Computed band gap and maximum zone-centre phonon frequency without LO shift of crystals of space group I-4

The table holds calculated band gap and maximum zone-centre phonon frequency without LO shift. It covers 12 crystals of space group I-4. The method is PBEsol, and the program is the unnamed code.

| crystal | band gap (eV) | max. phonon at Γ, no LO shift (cm⁻¹) |
|---|---|---|
| AlCu2BSe4 | 1.4 | 547.7 |
| TiZnCuAgS4 | 0.6 | 405.0 |
| GaPO4 | 4.8 | 1036.5 |
| Hf2NbVO8 | 0.0 | 754.5 |
| ZnAu2GeTe4 | 0.0 | 205.6 |
| AlGaAg2S4 | 1.4 | 425.1 |
| ZnCu2PbS4 | 0.0 | 305.7 |
| Mg4BeSe5 | 2.6 | 451.7 |
| MgCdPb2As4 | 0.0 | 284.1 |
| LiPbBO4 | 1.4 | 912.5 |
| BeCd4Se5 | 0.9 | 451.9 |
| BaLiAgGeSe4 | 0.6 | 319.9 |

The maximum zone-centre phonon frequency without LO shift ranges from 205.6 cm⁻¹ for ZnAu2GeTe4 to 1036.5 cm⁻¹ for GaPO4. A larger band gap tends to go with a higher maximum zone-centre phonon frequency without LO shift. AlGaAg2S4 and Hf2NbVO8 run against this tendency. The band gap of AlGaAg2S4 is larger, at 1.4 eV against 0.0 eV. Yet its maximum zone-centre phonon frequency without LO shift is lower, at 425.1 cm⁻¹ against 754.5 cm⁻¹. For the 3 crystals that contain oxygen, the maximum zone-centre phonon frequency without LO shift averages 901.2 cm⁻¹. For all others it averages 377.4 cm⁻¹.